The table lists the density, density of states near the Fermi level and mean nearest-neighbour distance of 6 crystals of three elements, calculated with LDA in VASP.

| crystal | density (g/cm³) | DOS within 0.2 eV of the Fermi level (states/eV per atom) | mean nearest-neighbour distance (Å) |
|---|---|---|---|
| Zr2HfN3 (P-3m1) | 9.7 | 0.297 | 2.2396 |
| NbPF (P-6m2) | 5.2 | 0.426 | 2.4010 |
| CdHgO2 (P4/mmm) | 10.8 | 0.169 | 2.3621 |
| Zr2Nb3N5 (P-6m2) | 8.0 | 0.361 | 2.2155 |
| ZrNb3Si4 (Pmm2) | 6.4 | 0.495 | 2.5955 |
| CuBiN2 (I-42d) | 8.9 | 0.445 | 2.0363 |

ZrNb3Si4 shows the highest density of states near the Fermi level, 0.495 states/eV per atom. At the other end, CdHgO2 has the lowest density of states near the Fermi level, 0.169 states/eV per atom. There is a tendency for the density of states near the Fermi level to be lower where the density is higher. The tendency does not hold for ZrNb3Si4 and NbPF. Although ZrNb3Si4 has a higher density, 6.4 g/cm³ compared with 5.2 g/cm³, its density of states near the Fermi level of 0.495 states/eV per atom is higher than the 0.426 states/eV per atom of NbPF. Separating the 3 crystals that contain niobium from the rest gives mean density of states near the Fermi level values of 0.427 states/eV per atom and 0.304 states/eV per atom, respectively.